**Table of calculated net spin moment per atom, density and volume per atom for crystals of space group R-3m**

For 6 crystals of space group R-3m, the net spin moment per atom, density and volume per atom given in the table were obtained from PBEsol calculations performed with the unnamed plane-wave code.

| crystal | net moment per atom (μB) | density (g/cm³) | volume per atom (Å³) |
|---|---|---|---|
| NdSiO | 0.000 | 5.743 | 18.2 |
| NiO | 0.000 | 7.096 | 8.7 |
| GdSiO | 0.000 | 6.424 | 17.3 |
| AmRbO2F2 | 0.667 | 6.474 | 17.0 |
| KDyTe2 | 1.231 | 5.510 | 34.4 |
| KGdTe2 | 1.750 | 5.377 | 34.9 |

Without exception, ranking the crystals by density reverses their ranking by volume per atom. Among the crystals in the table, NiO has the highest density (7.096 g/cm³), whereas KGdTe2 has the lowest (5.377 g/cm³).